## Table of transverse speed of sound and longitudinal speed of sound for crystals that contain silicon

Listed are 9 crystals that contain silicon with their transverse speed of sound and longitudinal speed of sound, each calculated with GFN1-xTB in tblite.

| crystal | structure | transverse speed of sound (km/s) | longitudinal speed of sound (km/s) |
|---|---|---|---|
| GeSiC2 | P3m1 | 5.2 | 8.87 |
| Si4PbC5 | I-4 | 4.8 | 8.13 |
| SiGe | Pmma | 3.3 | 5.96 |
| Si5Sn | Cmc2_1 | 3.2 | 6.21 |
| Si4Ge3Sn | P-43m | 3.0 | 5.60 |
| Si4Ge3Sn | Pm-3m | 2.9 | 5.77 |
| Si5Ge3Sn2 | R3m | 2.8 | 5.28 |
| Si5GeSn2 | Pm | 2.8 | 5.17 |
| Si3Ge2PbC2 | P3m1 | 2.7 | 5.31 |

The longitudinal speed of sound of GeSiC2, 8.87 km/s, is the highest in the table, and that of Si5GeSn2, 5.17 km/s, is the lowest. Where the transverse speed of sound is higher, the longitudinal speed of sound is mostly higher too. The tendency does not hold for Si5GeSn2 and Si3Ge2PbC2: the transverse speed of sound of Si5GeSn2 is higher (2.8 km/s against 2.7 km/s), but its longitudinal speed of sound, 5.17 km/s, is lower than that of Si3Ge2PbC2, 5.31 km/s. Among the crystals, 3 contain carbon. Their mean longitudinal speed of sound is 7.44 km/s, that of the others 5.67 km/s.